Mean nearest-neighbour distance, density and formation energy across crystals of space group Fm-3m

Take 9 crystals of space group Fm-3m. Their mean nearest-neighbour distance, density and formation energy, as listed below, were obtained from PBEsol calculations in GPAW. The mean atomic mass needs no calculation of this kind. You can read it off the formula.

```
crystal,mean atomic mass (u),mean nearest-neighbour distance (Å),density (g/cm³),formation energy (eV/atom)
TiAlBi2O6,58.88,2.0661,8.576,-2.0568
Cs2MnF6,48.31,2.1220,4.113,-2.7078
Na2NbBiO6,44.39,2.1457,5.657,-1.8131
FeCo8Se8,68.18,2.2620,7.369,-0.3080
Na3YF6,27.19,2.3193,2.806,-3.1267
K2HgBiF6,60.18,2.4785,4.753,-2.1303
TiW3,149.85,2.7215,16.035,-0.0704
Ag2SnBr6,90.43,2.7972,5.236,-0.3224
Rb2AgSbBr6,88.00,2.9779,4.345,-1.1689
```

Now compare the mean atomic mass with the mean nearest-neighbour distance. Crystals whose mean atomic mass is higher mostly have a larger mean nearest-neighbour distance too. This is a tendency, not a strict rule. Compare TiAlBi2O6 with Na3YF6. The mean atomic mass is 58.88 u for TiAlBi2O6 and 27.19 u for Na3YF6. The mean nearest-neighbour distance is 2.0661 Å for TiAlBi2O6 and 2.3193 Å for Na3YF6. So here the trend breaks, since the mean nearest-neighbour distance of TiAlBi2O6 is smaller. Rb2AgSbBr6 has the largest mean nearest-neighbour distance here, 2.9779 Å. TiAlBi2O6 has the smallest, 2.0661 Å.